## Exercise: density, mean nearest-neighbour distance and formation energy for a set of crystals of three elements

We calculated the density, mean nearest-neighbour distance and formation energy for 12 crystals of three elements with SevenNet-0+D3(BJ) in SevenNet 0.13.0. The results are given in the table. The mean atomic mass needed no calculation of the kind described above, since it followed from the formula alone.

```
crystal           mean atomic mass (u)  density (g/cm³)  mean nearest-neighbour distance (Å)  formation energy (eV/atom)
ZnPO3 (R3)                        28.9              3.3                               1.6488                      −1.564
ZnBe5O6 (Cm)                      17.2              3.7                               1.6597                      −2.524
ZrSO (P2_13)                      46.4              4.9                               2.2669                      −2.586
AlGa2N3 (P3m1)                    34.7              5.2                               1.9211                      −0.924
MgGa2O4 (Imma)                    32.5              5.2                               1.9219                      −2.257
In2TeSe (P-3m1)                  109.1              5.6                               2.7588                      −0.368
MgHgTe2 (R3m)                    120.0              5.9                               2.7876                      −0.449
SnSiO4 (I4_1/a)                   35.1              5.9                               1.7403                      −2.181
InOF (Fddd)                       49.9              6.4                               2.1577                      −2.075
Hf3Se2S4 (P-3m1)                  91.3              6.8                               2.5651                      −1.587
Zr3HfO8 (C2/c)                    48.3              7.1                               2.0761                      −3.458
Zn2PbO4 (spinel)                  57.4              7.6                               2.1153                      −1.182
```

In this set, the density ranged from 3.3 g/cm³ for ZnPO3 to 7.6 g/cm³ for Zn2PbO4. As a rule, though not without exceptions, the crystals with the higher mean atomic mass were also those with the higher density. One exception was In2TeSe. Its mean atomic mass of 109.1 u was higher than the 48.3 u of Zr3HfO8, but its density of 5.6 g/cm³ was lower than the 7.1 g/cm³ of Zr3HfO8. The crystal In2TeSe was the less dense of the two, although its atoms were heavier than those of Zr3HfO8. The reason was that they took up more room: the volume per atom was 32.6 Å³ against 11.4 Å³. Since density is the mean atomic mass divided by the volume per atom, the extra volume more than offset the extra mass.